For 10 crystals of two elements, the phonon-limited resistivities at 300 K below were calculated with r2SCAN in the unnamed code. No calculation enters the mean atomic mass, which follows from the formula.

| crystal | mean atomic mass (u) | resistivity from phonons at 300 K (μΩ cm) |
|---|---|---|
| CuAu3 (Cu3Au type) | 164 | 5.0 |
| VIr3 (P6_3/mmc) | 157 | 12.0 |
| GaTe (rock salt) | 99 | 17.2 |
| InCu3 (P6_3/mmc) | 76 | 5.5 |
| AlAg (P3m1) | 67 | 8.8 |
| Cu3Ge (P6_3/mmc) | 66 | 7.6 |
| Zr2C (Fd-3m) | 65 | 20.7 |
| GaCu7 (Fm-3m) | 64 | 3.7 |
| ScP (P6_3/mmc) | 38 | 25.8 |
| Al5Cu (I4/mcm) | 33 | 11.6 |

The phonon-limited resistivity at 300 K ranges from 3.7 μΩ cm for GaCu7 to 25.8 μΩ cm for ScP. The mean atomic mass does not follow the phonon-limited resistivity at 300 K in any clear way here. The 5 crystals that contain copper have a mean phonon-limited resistivity at 300 K of 6.7 μΩ cm, the others one of 16.9 μΩ cm.